We compute the volume per atom and formation energy of 11 crystals of three elements with MACE-MPA-0, using MACE, and collect the results in the table. The formula alone fixes the mean atomic mass, so the calculations do not affect it.

| crystal | volume per atom (Å³) | formation energy (eV/atom) | mean atomic mass (u) |
|---|---|---|---|
| PtSnSe (P2_13) | 21.59 | -0.54 | 130.92 |
| SnPbO3 (Amm2) | 14.34 | -1.53 | 74.78 |
| Si7Ge2Sn7 (P3m1) | 26.93 | 0.14 | 73.30 |
| W2MoSi6 (C2/m) | 13.53 | -0.41 | 70.24 |
| TaNb2N3 (P-6m2) | 10.90 | -1.09 | 68.13 |
| TiTaSi4 (C2/m) | 14.46 | -0.47 | 56.86 |
| ZrNbN2 (P4/mmm) | 11.64 | -1.34 | 53.04 |
| Al2SbP (Cm) | 24.69 | -0.35 | 51.67 |
| Mg5Ga2In (C222) | 21.55 | -0.07 | 46.97 |
| ZrGe3O8 (C2/m) | 10.58 | -2.14 | 36.43 |
| LiScS2 (P-6m2) | 21.16 | -1.60 | 29.00 |

At 26.93 Å³, the volume per atom of Si7Ge2Sn7 exceeds that of every other crystal here, and at 10.58 Å³, the volume per atom of ZrGe3O8 falls below all the rest. Where the volume per atom is larger, the formation energy is usually higher too.

An exception is LiScS2, whose volume per atom of 21.16 Å³ is larger than that of W2MoSi6 (13.53 Å³), while its formation energy, -1.60 eV/atom, is lower than that of W2MoSi6, -0.41 eV/atom. Mg5Ga2In and LiScS2 have nearly the same volume per atom (21.55 Å³ and 21.16 Å³) but clearly different values of the formation energy (-0.07 eV/atom and -1.60 eV/atom).